**Computed density of states near the Fermi level and degree of spin polarisation near the Fermi level for crystals that contain selenium**

Below are 7 crystals that contain selenium. The columns give their density of states near the Fermi level and degree of spin polarisation near the Fermi level. These values come from LDA calculations in SIESTA. The crystal structures were relaxed beforehand with PBE.

| crystal | structure | DOS within 0.2 eV of the Fermi level (states/eV per atom) | degree of spin polarisation (%) |
|---|---|---|---|
| CdNiAg3Se4 | P-43m | 0.778 | 1 |
| NbVSe4 | Cmmm | 0.856 | 38 |
| VWSe4 | Cmmm | 0.896 | 15 |
| VMoSe4 | Cmmm | 0.918 | 9 |
| CrMoSe6 | Fm-3m | 1.000 | 22 |
| MnCoTeSe | P3m1 | 1.032 | 39 |
| FeSe | NiAs type | 1.183 | 47 |

FeSe has the highest density of states near the Fermi level in the table, at 1.183 states/eV per atom. CdNiAg3Se4 has the lowest, at 0.778 states/eV per atom. The degree of spin polarisation near the Fermi level mostly grows with the density of states near the Fermi level. A few crystals may break this pattern. VMoSe4 and NbVSe4 go against this tendency. VMoSe4 has the higher density of states near the Fermi level, 0.918 states/eV per atom against 0.856 states/eV per atom. Yet its degree of spin polarisation near the Fermi level is lower, 9 % against 38 %.